Below are 10 crystals that contain magnesium. For each, the density, band gap, mean nearest-neighbour distance and formation energy are given. The values come from PBEsol calculations in GPAW.

```
crystal      structure  density (g/cm³)  band gap (eV)  mean nearest-neighbour distance (Å)  formation energy (eV/atom)
MgHg5Te3Se3       P3m1              7.3            0.0                                2.697                      -0.323
MgHg3Te2Se2       P3m1              6.9            0.0                                2.709                      -0.373
MgHgPb2As4         I-4              6.7            0.0                                2.644                       0.017
LuMgZn2        Heusler              7.5            0.0                                2.870                      -0.296
Lu2MgTa        Heusler             10.4            0.0                                3.068                       0.352
CaMg2Bi2         P-3m1              5.7            0.6                                2.987                      -0.577
Mg2Cd2Te3S        Pmm2              4.6            1.1                                2.634                      -0.684
Li2MgSnSe3S         Pc              3.6            1.9                                2.459                      -0.955
MgO           P6_3/mmc              3.0            3.3                                2.020                      -2.700
MgTiO3             R3c              3.9            3.4                                1.894                      -3.000
```

There is a negative tendency. Where the band gap is larger, the density is mostly lower. An exception: MgTiO3 has a larger band gap than Li2MgSnSe3S (3.4 eV against 1.9 eV). Its density is higher all the same (3.9 g/cm³ against 3.6 g/cm³).